Effective hole mass and band gap of crystals of four elements

Let us work through a set of 9 crystals of four elements. Their effective hole mass and band gap were calculated with VASP at the r2SCAN+rVV10 level and are listed below. All crystal structures were first relaxed with PBEsol, and the calculations were then done on those structures. The mean atomic mass is not a result of the calculations. It follows directly from the chemical formula.

```
crystal	structure	hole mass (mₑ)	mean atomic mass (u)	band gap (eV)
Mg2TiGeO6	R3	1.592	26.51	3.7
Na2TeBr3Cl3	R3m	1.457	57.74	2.3
SiGe2SnO8	C2/m	1.383	35.00	2.5
Sc2ZnGeO6	I4/m	0.968	32.39	2.2
Na3As2PI2	Fmm2	0.870	62.95	1.3
Sn4TeSeS6	R3m	0.807	72.81	0.4
Ti2GaTlS6	Pmm2	0.671	56.22	0.4
RbMg4ScAs4	P2/m	0.248	52.73	0.7
Ge3TeSeS	Cm	0.058	76.09	0.4
```

The largest effective hole mass in the table belongs to Mg2TiGeO6 (1.592 mₑ). The smallest belongs to Ge3TeSeS (0.058 mₑ). Comparing the columns, crystals with a larger band gap mostly have a larger effective hole mass as well. An exception appears with RbMg4ScAs4 and Sn4TeSeS6. Although RbMg4ScAs4 has the larger band gap (0.7 eV against 0.4 eV), its effective hole mass of 0.248 mₑ is smaller than the 0.807 mₑ of Sn4TeSeS6. The 3 crystals that contain oxygen have a mean effective hole mass of 1.314 mₑ. For the others, the mean is 0.685 mₑ.